**Defect formation energy, maximum atomic spin moment and gap between filled and empty levels in point defects in crystals that contain potassium**

Below you find the defect formation energy, maximum atomic spin moment and gap between filled and empty levels of 11 point defects in crystals that contain potassium. None of these values were measured. They were calculated with r2SCAN in VASP.

```
crystal   crystal structure                                     defect  defect formation energy (eV)  max. spin moment of an atom (μB)  gap between filled and empty levels (eV)
K2BrClO6                R3m               Cl vacancy, cell of 69 atoms                           1.7                             0.367                                      1.82
KH                rock salt           H interstitial, cell of 33 atoms                           2.0                             0.049                                      1.03
KBr               CsCl type           H interstitial, cell of 33 atoms                           2.5                             0.312                                      2.45
K2PtCl4              P4/mmm               Cl vacancy, cell of 27 atoms                           3.0                             0.606                                      1.38
KFeSe2                 C2/c               Fe vacancy, cell of 31 atoms                           3.2                             3.396                                      0.25
KNiPS4             P4_2/mnm                K vacancy, cell of 27 atoms                           3.5                             0.198                                      0.00
KBi2SbO6                 R3                K vacancy, cell of 39 atoms                           3.5                             0.169                                      0.30
KNbO3                  P4mm                K vacancy, cell of 29 atoms                           5.0                             0.108                                      0.00
K2WO4                  C2/m  K vacancy (site 2 of 2), cell of 27 atoms                           5.7                             0.144                                      0.00
K2NbSbO6               Pmm2               Sb vacancy, cell of 39 atoms                          12.5                             0.685                                      0.00
K2TaNbO6              Fm-3m               Ta vacancy, cell of 39 atoms                          19.0                             0.521                                      0.00
```

There is a tendency in the table. Crystals with a higher defect formation energy generally show a smaller gap between filled and empty levels. It holds for most crystals, but not necessarily for all. Here is one exception. The defect formation energy of the H interstitial in KBr is 2.5 eV, and that of the Cl vacancy in K2BrClO6 is 1.7 eV. So the H interstitial in KBr has the higher defect formation energy. But the gap between filled and empty levels of the H interstitial in KBr is larger: 2.45 eV, compared with 1.82 eV for the Cl vacancy in K2BrClO6. The table contains 3 crystals that contain niobium. For these, the mean gap between filled and empty levels comes to 0.00 eV. For all others it comes to 0.90 eV. All defects here are neutral. Their energies assume that atoms are exchanged with the pure elements.